We calculate the volume per atom, formation energy and net spin moment per atom of 8 crystals that contain oxygen with PBE+U, using VASP, and collect the results in the table below. The calculations do not produce the mean atomic mass, which follows from the chemical formula.

| crystal | structure | volume per atom (Å³) | formation energy (eV/atom) | mean atomic mass (u) | net moment per atom (μB) |
|---|---|---|---|---|---|
| Rb4Cr2NiO6 | C2/m | 19.82 | -1.61 | 46 | 0.0 |
| FeSi2Pb2O7 | P-42_1m | 15.15 | -2.43 | 53 | 0.0 |
| SrMn2Ru2O9 | Cmcm | 13.90 | -1.84 | 39 | 0.4 |
| NbVBi3O9 | P2_1 | 13.80 | -2.22 | 65 | 0.1 |
| MnTlW2O8 | P2/c | 13.47 | -1.98 | 63 | 0.4 |
| K2Fe2Ge2O7 | Cm | 13.16 | -1.95 | 34 | 0.6 |
| Sr4Ti2CrO10 | I4/mmm | 12.81 | -3.23 | 39 | 0.1 |
| Ta2Co4O9 | P-3c1 | 11.18 | -2.26 | 49 | 0.8 |

The volume per atom and the net spin moment per atom run in opposite directions, with a larger volume per atom generally going with a smaller net spin moment per atom. SrMn2Ru2O9 departs from this trend: its volume per atom is larger than that of Sr4Ti2CrO10 (13.90 Å³ against 12.81 Å³), yet its net spin moment per atom is larger (0.4 μB against 0.1 μB).